Crystals of space group C2/m, band gap and mean nearest-neighbour distance

Table of band gap and mean nearest-neighbour distance, calculated with PBE+D3 in CP2K 2026.2, covering 9 crystals of space group C2/m. Unlike the other columns, the mean atomic mass follows from the formula alone.

```
crystal,band gap (eV),mean atomic mass (u),mean nearest-neighbour distance (Å)
Bi4AsTe4I,0.000,155,3.09
Bi4TeSe5,0.280,136,2.94
Se,0.000,79,2.71
CuAsBr4,0.000,76,2.65
AuSbS2,0.000,96,2.62
La5SbN4,0.000,87,2.58
InCuCl4,0.318,53,2.54
Al2Se3,0.701,58,2.43
GeSiC2,0.000,31,1.79
```

There is a general tendency here for a larger mean nearest-neighbour distance to go with a higher mean atomic mass. The trend fails for Se and AuSbS2. Although the mean nearest-neighbour distance of Se is larger (2.71 Å, against 2.62 Å), its mean atomic mass is lower, at 79 u against 96 u. A further case: mean nearest-neighbour distance is 2.65 Å for CuAsBr4 and 2.58 Å for La5SbN4, so CuAsBr4 has the larger mean nearest-neighbour distance. Even so, the mean atomic mass of CuAsBr4 (76 u) is lower than that of La5SbN4 (87 u).